# Crystals of space group Imm2 that contain carbon: volume per atom, density of states near the Fermi level and density

The table lists the volume per atom, density of states near the Fermi level and density of 10 crystals of space group Imm2 that contain carbon, calculated with PBEsol in VASP 6.6.1.

| crystal | volume per atom (Å³) | DOS within 0.2 eV of the Fermi level (states/eV per atom) | density (g/cm³) |
|---|---|---|---|
| TiTaWC3 | 10.34 | 0.3 | 12.004 |
| Hf2AlC | 15.21 | 0.6 | 10.804 |
| Zr2Hf2CN3 | 11.80 | 0.3 | 10.439 |
| Ta4GeSnC4 | 15.96 | 0.6 | 10.020 |
| Zr2Hf2NbC3N2 | 11.82 | 0.3 | 9.780 |
| Hf2Ti2NbC5 | 11.07 | 0.2 | 9.087 |
| Nb2V2CN3 | 9.70 | 0.5 | 7.313 |
| Si2Ge2SnC | 19.01 | 0.2 | 4.835 |
| Si3Ge2C | 16.82 | 0.1 | 3.975 |
| Si3C | 14.69 | 0.2 | 2.720 |

With some exceptions, the crystals with higher densities of states near the Fermi level are also those with higher densities. Compare Ta4GeSnC4 (density of states near the Fermi level 0.6 states/eV per atom, density 10.020 g/cm³) with TiTaWC3 (density of states near the Fermi level 0.3 states/eV per atom, density 12.004 g/cm³). The density of states near the Fermi level is higher for Ta4GeSnC4, but the density is lower, contrary to the tendency.

A further case is given by Nb2V2CN3, whose density of states near the Fermi level is 0.5 states/eV per atom and thus higher than that of Zr2Hf2CN3 (0.3 states/eV per atom). Its density, however, is lower: 7.313 g/cm³ for Nb2V2CN3 against 10.439 g/cm³ for Zr2Hf2CN3. Of the crystals listed, TiTaWC3 has the highest density, 12.004 g/cm³, and Si3C has the lowest, 2.720 g/cm³. Averaged over the 3 crystals that contain silicon, the density is 3.843 g/cm³, compared with 9.921 g/cm³ for the rest.